## Summary of mean nearest-neighbour distances for crystals that contain tantalum

The mean nearest-neighbour distances of 16 crystals that contain tantalum were calculated with VASP at the PBE level and are collected in the table. The mean atomic mass column is derived from the formula and is not a result of the runs.

```json
[
  {"crystal": "ScTaIr6B", "structure": "F-43m", "mean atomic mass (u)": 154.4, "mean nearest-neighbour distance (Å)": 2.2484},
  {"crystal": "Ta6SnPb", "structure": "Pm-3", "mean atomic mass (u)": 176.5, "mean nearest-neighbour distance (Å)": 2.7349},
  {"crystal": "TaSi3SnC3", "structure": "Pmm2", "mean atomic mass (u)": 52.5, "mean nearest-neighbour distance (Å)": 2.0206},
  {"crystal": "Ta2W2CN3", "structure": "Fmm2", "mean atomic mass (u)": 98.0, "mean nearest-neighbour distance (Å)": 2.2122},
  {"crystal": "Ta2CuW", "structure": "P4/mmm", "mean atomic mass (u)": 152.3, "mean nearest-neighbour distance (Å)": 2.7598},
  {"crystal": "HfTa6NbSi8", "structure": "Amm2", "mean atomic mass (u)": 98.9, "mean nearest-neighbour distance (Å)": 2.6686},
  {"crystal": "LaTaSi2O8", "structure": "I-4", "mean atomic mass (u)": 42.0, "mean nearest-neighbour distance (Å)": 1.7583},
  {"crystal": "Ta2CN", "structure": "P4/mmm", "mean atomic mass (u)": 97.0, "mean nearest-neighbour distance (Å)": 2.2227},
  {"crystal": "Ta3Nb3C4N2", "structure": "C2", "mean atomic mass (u)": 74.8, "mean nearest-neighbour distance (Å)": 2.1263},
  {"crystal": "TaNb4N5", "structure": "Amm2", "mean atomic mass (u)": 62.3, "mean nearest-neighbour distance (Å)": 2.2286},
  {"crystal": "Ta3NbSi4", "structure": "Pmmm", "mean atomic mass (u)": 93.5, "mean nearest-neighbour distance (Å)": 2.5710},
  {"crystal": "TaW2Mo2", "structure": "I4/mmm", "mean atomic mass (u)": 148.1, "mean nearest-neighbour distance (Å)": 2.7526},
  {"crystal": "TaW", "structure": "R-3m", "mean atomic mass (u)": 182.4, "mean nearest-neighbour distance (Å)": 2.8477},
  {"crystal": "ZrHfTaN3", "structure": "P-3m1", "mean atomic mass (u)": 82.1, "mean nearest-neighbour distance (Å)": 2.2378},
  {"crystal": "TaNbCN", "structure": "Pma2", "mean atomic mass (u)": 75.0, "mean nearest-neighbour distance (Å)": 2.2130},
  {"crystal": "TaSbO5", "structure": "P2/m", "mean atomic mass (u)": 54.7, "mean nearest-neighbour distance (Å)": 1.9500}
]
```

- Crystals with a higher mean atomic mass tend to have a larger mean nearest-neighbour distance as well.
- Compare Ta2W2CN3 and TaNb4N5: 98.0 u against 62.3 u for the mean atomic mass, but 2.2122 Å against 2.2286 Å for the mean nearest-neighbour distance, so the mean nearest-neighbour distance of Ta2W2CN3 is smaller despite its higher mean atomic mass.
- For ScTaIr6B and Ta2CuW the mean atomic mass is almost equal (154.4 u, 152.3 u), whereas the mean nearest-neighbour distance is 2.2484 Å for one and 2.7598 Å for the other.